Calculated work function and density of states near the Fermi level of films with (110) faces that contain molybdenum

Calculated values of work function and density of states near the Fermi level for 16 films with (110) faces that contain molybdenum are collected in the table. All calculations used PBE and were run in CP2K. Structural relaxation preceded these calculations and used PBEsol.

```
crystal         crystal structure                     film  work function (eV)  DOS within 0.2 eV of the Fermi level (states/eV per atom)
TiMoN(110)                 I4_1md                    5.9 Å               3.467                                                        1.0
MoN(110)                   I4/mmm                    8.0 Å               3.808                                                        0.5
NiMo(110)                       –  11 Å, Ni at the surface               4.034                                                        1.0
Nb3Mo4(110)                  C2/m                   13.1 Å               4.092                                                        0.7
WMoN(110)                    Imma                    4.5 Å               4.156                                                        0.9
Nb2WMo2(110)                 C2/m                    8.5 Å               4.185                                                        0.8
W3Mo2(110)                   C2/m                    8.4 Å               4.195                                                        0.7
WMoSi3Ge(110)                P4mm                    9.1 Å               4.421                                                        0.5
Ti2AlMo(110)              Heusler                    6.7 Å               4.531                                                        1.1
TaMo(110)               CsCl type                   18.1 Å               4.656                                                        0.8
ReMoTe2S2(110)               Imm2                   15.0 Å               4.682                                                        0.3
Ni2AgMo3(110)                   –  11 Å, Ag at the surface               4.685                                                        0.8
Ni2PtMo3(110)                   –  11 Å, Pt at the surface               4.706                                                        1.0
TaWMo2(110)               Heusler                    6.7 Å               4.859                                                        1.0
MoC(110)              zinc blende                   11.5 Å               4.874                                                        0.5
Ni2Mo(110)                   Immm                    4.2 Å               4.894                                                        1.0
```

At the top of the work function scale stands Ni2Mo(110) with 4.894 eV, at the bottom TiMoN(110) with 3.467 eV. No consistent trend links the work function to the density of states near the Fermi level here. A mean work function of 3.810 eV is found for the 3 crystals that contain nitrogen, compared with 4.524 eV for all others.